The table below lists the calculated band gaps of 12 crystals that contain selenium, obtained with r2SCAN in VASP. The crystal structures had been relaxed beforehand with LDA. The mean atomic mass is not a calculated result but follows directly from the chemical formula.

```
crystal               band gap (eV)  mean atomic mass (u)
Mg2SeS (R3m)                  3.535                  39.9
Na2H2SeO (Pm)                 2.965                  23.8
GeSeS (I2_12_12_1)            1.754                  61.2
K2PtSeS (Pmmm)                1.274                  76.9
K2PtSe2 (Immm)                1.246                  86.2
Sc2GeTe2Se2 (Imm2)            0.465                  82.2
LiBSe2 (P3m1)                 0.396                  43.9
RbBaLi2Se4 (I4mm)             0.000                  69.1
Cu2TeSe (P3m1)                0.000                  83.4
CdHg3Pb2Se3S3 (P31m)          0.000                 121.8
Ge2Sb2Se5 (Cm)                0.000                  87.1
Ta3VSe10 (Pm)                 0.000                  98.8
```

There is a general trend for the band gap to be smaller where the mean atomic mass is higher. K2PtSe2 does not fit this tendency: its mean atomic mass is higher than that of RbBaLi2Se4 (86.2 u against 69.1 u), yet its band gap is larger (1.246 eV against 0.000 eV).

Calculations of this kind do not tell us whether all of these crystals can actually be made, and some of them exist only on paper.